The following table gives net spin moment per atom and Fermi velocity for each of 10 crystals that contain nickel, as calculated at the PW91 level in SIESTA 5.4.2. These calculations start from structures that had previously been relaxed with PBEsol.

| crystal | structure | net moment per atom (μB) | mean Fermi velocity (×10⁵ m/s) |
|---|---|---|---|
| MnFeCoNi | Pmmm | 1.12 | 2.58 |
| MnNi3 | Cu3Au type | 1.19 | 2.51 |
| FeNi | P4/mmm | 1.62 | 4.90 |
| VNiSi | half-Heusler | 0.32 | 1.37 |
| Fe2CoNi | Pmmm | 1.83 | 3.13 |
| GaNi3 | Cu3Au type | 0.20 | 2.48 |
| FeNi | R-3m | 1.60 | 3.72 |
| FeNi3 | R-3m | 1.12 | 2.83 |
| FeCoNi2 | Pmmm | 1.42 | 3.21 |
| AlNi3 | Cu3Au type | 0.19 | 2.49 |

When the crystals are compared pairwise, the one with the higher Fermi velocity mostly has the larger net spin moment per atom too. Against this trend, FeNi (R-3m) has a higher Fermi velocity than Fe2CoNi (3.72 ×10⁵ m/s versus 3.13 ×10⁵ m/s), and still the net spin moment per atom of FeNi (R-3m) is smaller: 1.60 μB against 1.83 μB. The same kind of deviation is seen between AlNi3 and VNiSi. The Fermi velocity of AlNi3 is higher than that of VNiSi (2.49 ×10⁵ m/s and 1.37 ×10⁵ m/s), and yet the net spin moment per atom of AlNi3 is smaller, at 0.19 μB against 0.32 μB. Although MnNi3 and GaNi3 are very close in Fermi velocity, at 2.51 ×10⁵ m/s and 2.48 ×10⁵ m/s, their values of the net spin moment per atom, 1.19 μB and 0.20 μB, are clearly apart. Averaged over the 6 crystals that contain iron, the net spin moment per atom is 1.45 μB. For the remaining crystals the average is 0.47 μB. The largest net spin moment per atom in the table belongs to Fe2CoNi, at 1.83 μB, and the smallest to AlNi3, at 0.19 μB.